For 10 films with (111) faces, the surface energy and net spin moment per atom were calculated with PBEsol using SIESTA 5.4.2, and the results are collected in the table below.

```
crystal     crystal structure    film  surface energy (J/m²)  net moment per atom (μB)
CrAu3(111)         Cu3Au type   9.3 Å                   1.33                       1.1
Ni(111)                   fcc   8.0 Å                   2.72                       0.7
FeNi3(111)         Cu3Au type   6.0 Å                   2.79                       1.3
GaFe3(111)         Cu3Au type   4.2 Å                   2.37                       1.8
FePd3(111)         Cu3Au type   6.6 Å                   1.92                       1.0
Co(111)                   fcc  18.0 Å                   2.76                       1.6
CoCu2(111)           fluorite  15.6 Å                   1.50                       0.5
Fe3Ni(111)         Cu3Au type   6.0 Å                   2.85                       2.2
MnNi3(111)         Cu3Au type   6.1 Å                   2.84                       1.3
MnPt3(111)         Cu3Au type  11.2 Å                   2.24                       1.1
```

The surface energy and the net spin moment per atom tend to increase together: crystals with a higher surface energy mostly show a larger net spin moment per atom. Compared with CrAu3(111), Ni(111) has the higher surface energy (2.72 J/m² against 1.33 J/m²) and nevertheless the smaller net spin moment per atom (0.7 μB against 1.1 μB), contrary to the tendency. The same irregularity appears for FeNi3(111) relative to GaFe3(111). Here FeNi3(111) has the higher surface energy of the two, with 2.79 J/m² against 2.37 J/m², and yet its net spin moment per atom is smaller, amounting to 1.3 μB as against 1.8 μB for GaFe3(111). The mean net spin moment per atom is 1.6 μB for the 4 crystals that contain iron and 1.1 μB for those that do not. The largest net spin moment per atom in the table belongs to Fe3Ni(111), at 2.2 μB, while the smallest is that of CoCu2(111), at 0.5 μB.